Below are the calculated mean nearest-neighbour distance, effective hole mass, effective electron mass and formation energy of 8 crystals of four elements. All values come from PBEsol calculations in VASP.

| crystal | structure | mean nearest-neighbour distance (Å) | hole mass (mₑ) | electron mass (mₑ) | formation energy (eV/atom) |
|---|---|---|---|---|---|
| Cd4Te2SeS | Amm2 | 2.639 | 0.1 | 0.05 | -0.46 |
| Mg3Zn4Cd2Se9 | Cm | 2.488 | 0.3 | 0.11 | -0.82 |
| BaPb3Se2S2 | R-3m | 3.036 | 0.3 | 0.19 | -0.89 |
| AlAgSiSe4 | I-4 | 2.360 | 1.0 | 0.20 | -0.51 |
| SrPbNF | R3m | 2.424 | 1.8 | 0.26 | -1.51 |
| Hf4SiGeN8 | C2/m | 1.993 | 0.6 | 0.35 | -1.21 |
| TiCdSb2S6 | R3 | 2.480 | 0.6 | 0.56 | -0.61 |
| ScTlSeS | R3m | 2.761 | 0.3 | 1.08 | -1.32 |

As a tendency, the mean nearest-neighbour distance is smaller for the crystals with a larger effective hole mass. BaPb3Se2S2 and Cd4Te2SeS run against this tendency. The effective hole mass is 0.3 mₑ for BaPb3Se2S2 and 0.1 mₑ for Cd4Te2SeS, but the mean nearest-neighbour distance of BaPb3Se2S2, 3.036 Å, is larger than that of Cd4Te2SeS, 2.639 Å. Hf4SiGeN8 and SrPbNF form another exception. Although SrPbNF has the larger effective hole mass of the two, at 1.8 mₑ compared with 0.6 mₑ, its mean nearest-neighbour distance of 2.424 Å is larger than the 1.993 Å of Hf4SiGeN8.